Calculations with r2SCAN+D4 in the unnamed code gave the band gaps of the 10 crystals that contain hydrogen shown below. Mean atomic masses are taken from the formulas, not from the calculations.

| crystal | structure | band gap (eV) | mean atomic mass (u) |
|---|---|---|---|
| LiBH4 | P6_3mc | 7.3 | 4 |
| AlH3 | R-3c | 3.1 | 8 |
| AlH3 | Fd-3m | 3.9 | 8 |
| BHO2 | P2_1/c | 7.2 | 11 |
| NaH | CsCl type | 1.6 | 12 |
| NH4Br | P4/nmm | 4.9 | 16 |
| NH4Br | P-43m | 4.8 | 16 |
| KHF2 | I4/mcm | 8.0 | 20 |
| KH | zinc blende | 4.0 | 20 |
| NH4I | P4/nmm | 4.2 | 24 |

The data give no clear trend of band gap with mean atomic mass. Of all entries, KHF2 has the largest band gap, at 8.0 eV. NaH has the smallest, at 1.6 eV.